## Calculated mean nearest-neighbour distance and transverse speed of sound for crystals that contain tungsten

Below are the mean nearest-neighbour distance and transverse speed of sound of 6 crystals that contain tungsten. All values were calculated with PW91 using SIESTA.

```
crystal     structure  mean nearest-neighbour distance (Å)  transverse speed of sound (km/s)
MgW2      cubic Laves                               2.8454                              2.38
WN            WC type                               2.2077                              3.21
WN           wurtzite                               2.0062                              2.26
TiWCN             R3m                               2.1402                              4.00
WN          NiAs type                               2.1992                              3.79
Li2TiWO6           R3                               1.9083                              2.96
```

With 4.00 km/s, TiWCN has the highest transverse speed of sound listed, while WN (wurtzite) has the lowest at 2.26 km/s. In these data, transverse speed of sound and mean nearest-neighbour distance do not appear to be related in any clear way.